## Calculated minimum optical phonon frequency, maximum zone-centre phonon frequency without LO shift and volume per atom for crystals that contain antimony

For this exercise we calculated the minimum optical phonon frequency, maximum zone-centre phonon frequency without LO shift and volume per atom of 17 crystals that contain antimony with PBEsol, using VASP, and collected the results in the table.

```json
[
  {"crystal": "Li2CdSb", "structure": "Heusler", "min. optical phonon at Γ (cm⁻¹)": 79.56, "max. phonon at Γ, no LO shift (cm⁻¹)": 293, "volume per atom (Å³)": 18.8},
  {"crystal": "AlBSbAs", "structure": "P3m1", "min. optical phonon at Γ (cm⁻¹)": 50.90, "max. phonon at Γ, no LO shift (cm⁻¹)": 539, "volume per atom (Å³)": 20.5},
  {"crystal": "InAuPdSb", "structure": "P3m1", "min. optical phonon at Γ (cm⁻¹)": 75.56, "max. phonon at Γ, no LO shift (cm⁻¹)": 183, "volume per atom (Å³)": 20.9},
  {"crystal": "AlGa3SbP3", "structure": "P3m1", "min. optical phonon at Γ (cm⁻¹)": 42.87, "max. phonon at Γ, no LO shift (cm⁻¹)": 434, "volume per atom (Å³)": 22.2},
  {"crystal": "Ga3SbP4", "structure": "I-42m", "min. optical phonon at Γ (cm⁻¹)": 42.53, "max. phonon at Γ, no LO shift (cm⁻¹)": 356, "volume per atom (Å³)": 22.2},
  {"crystal": "PdSb2", "structure": "Pa-3", "min. optical phonon at Γ (cm⁻¹)": 61.18, "max. phonon at Γ, no LO shift (cm⁻¹)": 197, "volume per atom (Å³)": 22.5},
  {"crystal": "Ga3SbAsP", "structure": "Imm2", "min. optical phonon at Γ (cm⁻¹)": 56.49, "max. phonon at Γ, no LO shift (cm⁻¹)": 331, "volume per atom (Å³)": 23.6},
  {"crystal": "AlSbP2", "structure": "P3m1", "min. optical phonon at Γ (cm⁻¹)": 37.92, "max. phonon at Γ, no LO shift (cm⁻¹)": 475, "volume per atom (Å³)": 25.3},
  {"crystal": "Ga5InSb3As3", "structure": "Cm", "min. optical phonon at Γ (cm⁻¹)": 34.85, "max. phonon at Γ, no LO shift (cm⁻¹)": 252, "volume per atom (Å³)": 26.4},
  {"crystal": "In4SbP3", "structure": "R3m", "min. optical phonon at Γ (cm⁻¹)": 29.74, "max. phonon at Γ, no LO shift (cm⁻¹)": 314, "volume per atom (Å³)": 27.6},
  {"crystal": "AlHgSbSe", "structure": "R3m", "min. optical phonon at Γ (cm⁻¹)": 28.88, "max. phonon at Γ, no LO shift (cm⁻¹)": 342, "volume per atom (Å³)": 29.0},
  {"crystal": "CaPb2SbP", "structure": "P3m1", "min. optical phonon at Γ (cm⁻¹)": 39.35, "max. phonon at Γ, no LO shift (cm⁻¹)": 236, "volume per atom (Å³)": 29.7},
  {"crystal": "CdSnSbP", "structure": "R3m", "min. optical phonon at Γ (cm⁻¹)": 40.32, "max. phonon at Γ, no LO shift (cm⁻¹)": 310, "volume per atom (Å³)": 29.9},
  {"crystal": "Al2Ga2InSb5", "structure": "R3m", "min. optical phonon at Γ (cm⁻¹)": 28.83, "max. phonon at Γ, no LO shift (cm⁻¹)": 319, "volume per atom (Å³)": 30.1},
  {"crystal": "MgSiSb2", "structure": "Pna2_1", "min. optical phonon at Γ (cm⁻¹)": 35.23, "max. phonon at Γ, no LO shift (cm⁻¹)": 346, "volume per atom (Å³)": 30.1},
  {"crystal": "In3SbAs2", "structure": "I-4m2", "min. optical phonon at Γ (cm⁻¹)": 38.81, "max. phonon at Γ, no LO shift (cm⁻¹)": 203, "volume per atom (Å³)": 30.3},
  {"crystal": "KZnSb", "structure": "P6_3/mmc", "min. optical phonon at Γ (cm⁻¹)": 35.13, "max. phonon at Γ, no LO shift (cm⁻¹)": 210, "volume per atom (Å³)": 30.5}
]
```

No crystal in the table exceeds KZnSb in volume per atom (30.5 Å³), and none falls below Li2CdSb (18.8 Å³). Crystals with a larger volume per atom mostly have a lower minimum optical phonon frequency, although this is a tendency rather than a strict rule. Compare In3SbAs2 with In4SbP3. Although In3SbAs2 has the larger volume per atom of the two (30.3 Å³ against 27.6 Å³), its minimum optical phonon frequency of 38.81 cm⁻¹ is higher than the 29.74 cm⁻¹ of In4SbP3. Although AlBSbAs and InAuPdSb agree closely in volume per atom (20.5 Å³ and 20.9 Å³), the minimum optical phonon frequency of AlBSbAs is 50.90 cm⁻¹ and that of InAuPdSb is 75.56 cm⁻¹.